Computed values: mean nearest-neighbour distance, effective electron mass, formation energy and density of crystals that contain gallium

The table covers 16 crystals that contain gallium. Its columns give the mean nearest-neighbour distance, effective electron mass, formation energy and density. Every value comes from a calculation with PBE+D3(BJ) in GPAW.

```
crystal        structure  mean nearest-neighbour distance (Å)  electron mass (mₑ)  formation energy (eV/atom)  density (g/cm³)
ScGaCl6               R3                               2.4053                1.65                     −1.7396              2.8
GaS                 R-3m                               2.3577                0.19                     −0.7285              3.9
Ga3InS4             P3m1                               2.4012                0.18                     −0.6839              4.1
Ga8Se5S3              Cm                               2.4103                0.15                     −0.6236              4.6
GaIn3S4             P3m1                               2.4876                0.15                     −0.6213              4.5
Al3GaIn4Se4S4         Pm                               2.4782                0.17                     −0.6203              4.3
Al2Ga5InSe8         P3m1                               2.4944                0.13                     −0.5705              4.7
AlGaIn4Se3S3          Cm                               2.5429                0.26                     −0.5701              5.2
Ga7InSe8            P3m1                               2.4916                0.10                     −0.5477              5.1
GaIn3Se3S             Cm                               2.5448                0.10                     −0.5275              5.2
Ga8TeSe7            P3m1                               2.4795                0.10                     −0.5224              5.1
GaIn3Se3S           P3m1                               2.5807                0.09                     −0.5212              5.2
Ga4Te2SeS             Pm                               2.4817                0.29                     −0.4584              5.0
Ga6Te4SeS             Cm                               2.5074                0.24                     −0.4041              5.2
Ga5InTe5Se            Cm                               2.5808                0.16                     −0.3358              5.5
Al3Ga3Sb3AsP2       P31m                               2.4646                0.18                     −0.2271              4.4
```

The formation energy is highest for Al3Ga3Sb3AsP2 and lowest for ScGaCl6. The values are −0.2271 eV/atom and −1.7396 eV/atom. Crystals with a higher formation energy mostly have a higher density as well. Al3Ga3Sb3AsP2 is an exception. Its formation energy is higher than that of AlGaIn4Se3S3, −0.2271 eV/atom against −0.5701 eV/atom. Yet its density is lower, 4.4 g/cm³ against 5.2 g/cm³.